## Change in volume per atom, maximum gap near the Fermi level and distance to the site's neighbours of point defects in crystals that contain fluorine

This data set contains 10 point defects in crystals that contain fluorine. For each, Quantum ESPRESSO 7.5 with PBEsol provides the calculated change in volume per atom, maximum gap near the Fermi level and distance to the site's neighbours.

\begin{tabular}{lrrrrr}
\hline
crystal & crystal structure & defect & change in volume (\%) & max. gap near the Fermi level (eV) & mean distance to neighbours (Å) \\
\hline
AgHF2 & R-3m & Cd-doped, cell of 32 atoms & -0.4 & 1.291 & 2.2592 \\
MgCdF4 & Cmmm & 6.25\% O, +1.5\% biaxial strain in the (010) plane & 0.2 & 2.389 & 2.2467 \\
SrSnF4 & R-3m & O-doped, cell of 24 atoms & -1.5 & 2.938 & 2.3511 \\
SrHF & I-4m2 & S-doped, +0.75\% biaxial strain in the (001) plane, cell of 24 atoms & 4.0 & 3.479 & 2.6979 \\
BaIF & P4/nmm & 12.5\% O & 0.0 & 3.695 & 2.6158 \\
LiHF2 & R-3m & S-doped, cell of 32 atoms & 7.5 & 4.633 & 1.4753 \\
KNaMg2F6 & P4/mmm & 8.33\% O & 1.0 & 4.843 & 1.9959 \\
NaLi2F3 & P2\_1/m & Sr-doped, cell of 24 atoms & 20.0 & 5.262 & 2.3901 \\
KBe2BO3F2 & R32 & Cl-doped, cell of 36 atoms & 5.0 & 5.747 & 2.0372 \\
CaF2 & fluorite & 6.25\% Ba & 2.9 & 7.135 & 2.5602 \\
\hline
\end{tabular}

The table's largest maximum gap near the Fermi level belongs to CaF2 with 6.25% Ba (7.135 eV), its smallest to Cd-doped AgHF2 (1.291 eV). A larger maximum gap near the Fermi level generally goes with a larger change in volume per atom in this table. Compare CaF2 with 6.25% Ba with S-doped LiHF2: CaF2 with 6.25% Ba has a larger maximum gap near the Fermi level (7.135 eV against 4.633 eV), and still its change in volume per atom is smaller (2.9 % against 7.5 %). The maximum gap near the Fermi level of KNaMg2F6 with 8.33% O (4.843 eV) is larger than that of S-doped SrHF (3.479 eV), and still the change in volume per atom of KNaMg2F6 with 8.33% O, 1.0 %, is smaller than the 4.0 % of S-doped SrHF. This pair also runs against the tendency.